This table holds calculated density and mean nearest-neighbour distance of 12 crystals that contain oxygen. Method: PET-OMat-S, program: UPET. The mean atomic mass is not a calculated result. It follows from the formula.

```
crystal     structure  density (g/cm³)  mean atomic mass (u)  mean nearest-neighbour distance (Å)
TaBiO4          P-4m2              9.9                    76                                 2.14
Ba2TaGaO6      P4/mmm              7.5                    62                                 2.16
ZrHf2NbO8        Amm2              8.3                    56                                 2.07
ZrHfO4        P-42_1m              7.2                    56                                 2.10
CdGeO3            R-3              6.5                    47                                 1.98
ZrSnO4             Pc              6.2                    46                                 2.05
Ca3TaO4         Pm-3m              5.8                    46                                 2.35
NbVZnCdO7          P1              4.4                    39                                 1.85
Ti3InO6            R3              5.2                    35                                 2.03
SiGe3O8            P2              5.7                    31                                 1.84
Li2Mn3CoO8       R-3m              4.3                    26                                 1.95
BeO          P4_2/mnm              2.8                    13                                 1.63
```

Mean nearest-neighbour distance ranges from 1.63 Å for BeO to 2.35 Å for Ca3TaO4. Crystals with a larger mean nearest-neighbour distance mostly have a higher mean atomic mass as well. Ca3TaO4 does not fit this trend. Its mean nearest-neighbour distance is larger than that of ZrHf2NbO8 (2.35 Å against 2.07 Å), yet its mean atomic mass is lower (46 u against 56 u).